Formation energy and mean nearest-neighbour distance across a set of crystals that contain germanium

For 14 crystals that contain germanium, we collect here the formation energy and mean nearest-neighbour distance as calculated with PBE using GPAW 26.7.0. Only the mean atomic mass is not computed here. It is fixed by the formula of each crystal.

| crystal | formation energy (eV/atom) | mean atomic mass (u) | mean nearest-neighbour distance (Å) |
|---|---|---|---|
| SiGeC2O8 (P1) | -1.43 | 21.1 | 1.48 |
| Si2GeCO8 (C2) | -1.90 | 22.4 | 1.55 |
| Si3GeO8 (Pmmm) | -2.27 | 23.7 | 1.80 |
| MgGeO2 (P3m1) | -1.63 | 32.2 | 2.01 |
| Si6Ge2SnC3 (Cm) | 0.37 | 39.0 | 2.07 |
| Si3Ge (Cc) | 0.17 | 39.2 | 2.37 |
| CaBe2Ge2 (P4/nmm) | -0.26 | 40.7 | 2.50 |
| NaLiGe2 (Imm2) | 0.06 | 43.8 | 2.60 |
| CoNiSi2Ge2 (P4/mmm) | -0.29 | 53.2 | 2.39 |
| HfTi2VSi4Ge4 (C222) | -0.41 | 60.7 | 2.58 |
| MoGe (P6/mmm) | 0.04 | 84.3 | 2.68 |
| GeSb (NiAs type) | 0.17 | 97.2 | 2.92 |
| Pd5PtSiGe2 (Pm) | -0.55 | 100.1 | 2.50 |
| Ge3Pb (Cmcm) | 0.14 | 106.3 | 2.56 |

The mean nearest-neighbour distance spans from 1.48 Å for SiGeC2O8 up to 2.92 Å for GeSb. Broadly, crystals with a larger mean nearest-neighbour distance also tend to have a higher mean atomic mass. Still, there are departures from the trend, such as NaLiGe2 and Pd5PtSiGe2. Here NaLiGe2 has the larger mean nearest-neighbour distance, at 2.60 Å against 2.50 Å, while its mean atomic mass is lower, at 43.8 u against 100.1 u. Although NaLiGe2 and Ge3Pb are almost identical in mean nearest-neighbour distance (2.60 Å versus 2.56 Å), they differ noticeably in mean atomic mass (43.8 u versus 106.3 u).